# Results for films with (11-20) faces that contain antimony: ionisation energy, electron affinity and minimum direct gap

For each of 8 films with (11-20) faces that contain antimony, we calculated the ionisation energy, electron affinity and minimum direct gap with HSEsol, using VASP, and the results are collected in the table below. The structures themselves come from an earlier relaxation with PBEsol, not from the method used for the properties.

```json
[
  {"crystal": "AlGa2SbAs2(11-20)", "crystal structure": "P3m1", "film": "8.3 Å", "ionisation energy (eV)": 5.386, "electron affinity (eV)": 3.96, "minimum direct gap (eV)": 1.795},
  {"crystal": "In3SbAsP(11-20)", "crystal structure": "P3m1", "film": "8.7 Å", "ionisation energy (eV)": 5.306, "electron affinity (eV)": 3.80, "minimum direct gap (eV)": 1.507},
  {"crystal": "GaInSb2(11-20)", "crystal structure": "P3m1", "film": "4.5 Å", "ionisation energy (eV)": 5.511, "electron affinity (eV)": 3.66, "minimum direct gap (eV)": 1.856},
  {"crystal": "AlInSbAs(11-20)", "crystal structure": "R3m", "film": "8.7 Å", "ionisation energy (eV)": 5.373, "electron affinity (eV)": 3.88, "minimum direct gap (eV)": 1.628},
  {"crystal": "AlIn2Sb2As(11-20)", "crystal structure": "P3m1", "film": "6.6 Å", "ionisation energy (eV)": 5.302, "electron affinity (eV)": 4.57, "minimum direct gap (eV)": 0.988},
  {"crystal": "Ga3SbAs2(11-20)", "crystal structure": "P3m1", "film": "6.2 Å", "ionisation energy (eV)": 5.318, "electron affinity (eV)": 4.66, "minimum direct gap (eV)": 0.962},
  {"crystal": "AlBSbAs(11-20)", "crystal structure": "R3m", "film": "3.8 Å", "ionisation energy (eV)": 5.763, "electron affinity (eV)": 3.82, "minimum direct gap (eV)": 1.999},
  {"crystal": "Ga3SbAsP(11-20)", "crystal structure": "P3m1", "film": "6.1 Å", "ionisation energy (eV)": 5.437, "electron affinity (eV)": 4.71, "minimum direct gap (eV)": 0.896}
]
```

Crystals with a larger electron affinity tend to have a smaller minimum direct gap, although the trend is not strict. One exception is worth pointing out: AlGa2SbAs2(11-20) has a larger electron affinity than In3SbAsP(11-20) (3.96 eV against 3.80 eV), but its minimum direct gap is larger, 1.795 eV compared with 1.507 eV. The electron affinity ranges from 3.66 eV for GaInSb2(11-20) up to 4.71 eV for Ga3SbAsP(11-20).